### Calculated mean nearest-neighbour distance, density and formation energy of crystals of three elements

Below are 18 crystals of three elements. Their mean nearest-neighbour distance, density and formation energy were computed at the PBE level with Quantum ESPRESSO. One column is not a calculated result. The mean atomic mass follows from the formula of each crystal.

```
crystal,structure,mean nearest-neighbour distance (Å),density (g/cm³),mean atomic mass (u),formation energy (eV/atom)
BaCdF4,P4/mmm,2.488,5.3,54.3,-2.956
LiTaO3,Cmcm,1.916,5.4,47.2,-2.567
VCrO3,R3,1.963,5.1,30.2,-2.084
SrCuO2,Cmcm,2.050,5.2,45.8,-1.718
Ca2SnS4,Ama2,2.532,3.1,46.7,-1.336
Al6AsN5,Cm,1.952,3.4,25.6,-0.982
Hf6TaC7,R-3m,2.298,12.8,95.4,-0.956
Nb3CN2,Pmmn,2.197,8.0,53.1,-0.879
LaPd3Se4,Pm-3n,2.590,7.1,96.8,-0.849
HfPtSi2,Pmn2_1,2.597,11.4,107.4,-0.613
TiSnN2,R-3m,2.233,6.5,48.6,-0.426
Ga5As3P2,R3m,2.429,4.7,63.5,-0.369
Cu7AgO4,R-3m,1.880,6.2,51.4,-0.349
ScMn6Ge6,P6/mmm,2.540,7.3,62.3,-0.330
CrMoN2,R-3m,2.095,7.6,44.0,-0.282
Fe2Co21B6,Fm-3m,2.108,8.3,48.8,-0.154
TaWMo,P3m1,2.767,15.4,153.6,-0.095
Cu2AgIr,P3m1,2.614,12.5,106.8,0.170
```

The density and the mean atomic mass go roughly hand in hand here. A higher density generally comes with a higher mean atomic mass. An exception to the trend: CrMoN2 has a higher density than Ga5As3P2 (7.6 g/cm³ against 4.7 g/cm³), but a lower mean atomic mass (44.0 u against 63.5 u). The atoms of Ga5As3P2 are heavier than those of CrMoN2. Even so, Ga5As3P2 is less dense. Its atoms take up more room, 22.56 Å³ per atom against 9.56 Å³. Density is mean atomic mass divided by volume per atom, and here the volume wins.